Summary of work function, density of states near the Fermi level and maximum atomic spin moment in films that contain iron

r2SCAN calculations in the unnamed code give the work function, density of states near the Fermi level and maximum atomic spin moment shown below for 10 films that contain iron. These calculations use structures relaxed with PBE.

<table>
<tr><th>crystal</th><th>crystal structure</th><th>film</th><th>work function (eV)</th><th>DOS within 0.2 eV of the Fermi level (states/eV per atom)</th><th>max. spin moment of an atom (μB)</th></tr>
<tr><td>AlFeCo2(110)</td><td>–</td><td>8 Å, Al at the surface</td><td>4.68</td><td>0.31</td><td>2.98</td></tr>
<tr><td>Fe4Co(110)</td><td>I4/m</td><td>13.5 Å</td><td>3.98</td><td>0.46</td><td>3.17</td></tr>
<tr><td>Fe2NiRu(110)</td><td>P4/mmm</td><td>6.3 Å</td><td>4.81</td><td>0.62</td><td>3.33</td></tr>
<tr><td>Fe3Co(010)</td><td>Cmmm</td><td>6.0 Å</td><td>4.88</td><td>0.69</td><td>2.99</td></tr>
<tr><td>Fe2Co5(100)</td><td>C2/m</td><td>11.8 Å</td><td>4.12</td><td>0.72</td><td>3.16</td></tr>
<tr><td>Fe2Ni9Pt(0001)</td><td>P-3m1</td><td>6.2 Å</td><td>5.04</td><td>0.72</td><td>3.33</td></tr>
<tr><td>FeNi(101)</td><td>P4/mmm</td><td>12.3 Å</td><td>4.92</td><td>0.72</td><td>3.12</td></tr>
<tr><td>Fe3Si(110)</td><td>Fm-3m</td><td>9.9 Å</td><td>4.75</td><td>0.74</td><td>2.85</td></tr>
<tr><td>Fe3CoNiPt(010)</td><td>Amm2</td><td>7.4 Å</td><td>4.65</td><td>0.86</td><td>3.26</td></tr>
<tr><td>Fe5Co(010)</td><td>Cmmm</td><td>4.0 Å</td><td>4.85</td><td>0.95</td><td>2.99</td></tr>
</table>

With almost equal maximum atomic spin moments of 3.17 μB and 3.16 μB, Fe4Co(110) and Fe2Co5(100) still differ clearly in density of states near the Fermi level: 0.46 states/eV per atom against 0.72 states/eV per atom. Across these crystals, the maximum atomic spin moment says little about the density of states near the Fermi level. Mean maximum atomic spin moment: 3.26 μB for the 4 crystals that contain nickel, 3.02 μB for the others.